### Calculated maximum shift of a host atom, maximum gap near the Fermi level and defect formation energy of point defects in crystals that contain selenium

Listed below are 11 point defects in crystals that contain selenium with their maximum shift of a host atom, maximum gap near the Fermi level and defect formation energy, as obtained from PBE+D3(BJ) calculations in VASP.

| crystal | crystal structure | defect | max. shift of a host atom (Å) | max. gap near the Fermi level (eV) | defect formation energy (eV) |
|---|---|---|---|---|---|
| MoSeS | P-6m2 | H interstitial, cell of 25 atoms | 0.06 | 0.5 | 0.92 |
| Sb4Se3SI4 | Pm | Se-on-I antisite (site 3 of 4), cell of 24 atoms | 0.24 | 1.2 | 1.67 |
| Sb2Se3 | Pnma | Se vacancy (2-fold site), cell of 39 atoms | 0.22 | 0.3 | 1.24 |
| Mo2SeS3 | Pmm2 | Se interstitial, cell of 25 atoms | 0.98 | 0.2 | 3.07 |
| Mo4Te3SeS4 | Pm | Se-on-Te antisite (site 3 of 3), cell of 24 atoms | 0.05 | 0.6 | -0.62 |
| Hf3SeS5 | Cm | Hf vacancy (next to 4 S and 2 Se), cell of 26 atoms | 1.01 | 1.0 | 6.81 |
| W4TeSe7 | P3m1 | Se interstitial, cell of 37 atoms | 1.00 | 0.6 | 2.21 |
| HfSnSe2S2 | P2/m | Se interstitial, cell of 25 atoms | 1.56 | 0.4 | 1.12 |
| ScSb3Te2Se4 | R3m | Sb vacancy (site 2 of 3), cell of 29 atoms | 0.26 | 0.5 | 2.00 |
| W4Se7S | P3m1 | Se vacancy (site 4 of 7), cell of 35 atoms | 0.09 | 0.8 | 3.08 |
| WSeS | P-3m1 | S vacancy, +1.5% biaxial strain in the (0001) plane, cell of 23 atoms | 0.05 | 0.4 | 3.84 |

No clear relation between the maximum shift of a host atom and the defect formation energy is seen in this table. Although the maximum shift of a host atom is almost equal for the Hf vacancy in Hf3SeS5 and the Se interstitial in W4TeSe7, at 1.01 Å and 1.00 Å, the defect formation energy differs markedly: 6.81 eV for the Hf vacancy in Hf3SeS5 against 2.21 eV for the Se interstitial in W4TeSe7. Defects are modelled as neutral. The atoms added or removed are exchanged with the pure elements in the energies given.